A table of effective hole mass, effective electron mass and volume per atom for crystals that contain cadmium

Each row is one of 13 crystals that contain cadmium, with its effective hole mass, effective electron mass and volume per atom as calculated with PBEsol in GPAW.

| crystal | structure | hole mass (mₑ) | electron mass (mₑ) | volume per atom (Å³) |
|---|---|---|---|---|
| TiCd2SnO6 | R3 | 1.244 | 0.326 | 12.335 |
| ScCd2CuS4 | I-42m | 1.976 | 0.303 | 22.394 |
| Mg2ZnCdSeS3 | Amm2 | 0.459 | 0.190 | 22.960 |
| Mg2ZnCdSeS3 | Cm | 0.480 | 0.188 | 22.962 |
| MgZn4CdO6 | R3 | 0.477 | 0.157 | 12.440 |
| MgZnCd2O4 | P1 | 0.386 | 0.123 | 13.770 |
| CdS | zinc blende | 0.269 | 0.112 | 24.605 |
| MgZnCd2Se4 | P3m1 | 0.274 | 0.091 | 26.148 |
| MgZn2Cd3Te6 | P3m1 | 0.243 | 0.080 | 31.719 |
| SrCdBiF | P4/nmm | 0.349 | 0.073 | 23.835 |
| ZnCd3Te4 | Cm | 0.179 | 0.065 | 32.280 |
| Cd4Se3S | P-43m | 0.163 | 0.061 | 27.114 |
| Cd4TeSe3 | P-43m | 0.121 | 0.045 | 29.404 |

Of all the crystals here, ZnCd3Te4 gives the largest volume per atom, 32.280 Å³, and TiCd2SnO6 the smallest volume per atom, 12.335 Å³. Broadly, crystals with a larger volume per atom have a smaller effective hole mass, though not every pair follows this.

Not every pair fits. With 22.962 Å³, Mg2ZnCdSeS3 (Cm) has a larger volume per atom than MgZnCd2O4 (13.770 Å³), and still its effective hole mass of 0.480 mₑ is larger than that of MgZnCd2O4, 0.386 mₑ. Look also at ScCd2CuS4 and MgZn4CdO6. With 22.394 Å³ against 12.440 Å³, ScCd2CuS4 has the larger volume per atom, but its effective hole mass of 1.976 mₑ is larger than the 0.477 mₑ of MgZn4CdO6, so this pair breaks the tendency as well. Split the table into the 3 crystals that contain oxygen and the others, and the mean volume per atom is 12.848 Å³ for the first group and 26.342 Å³ for the second.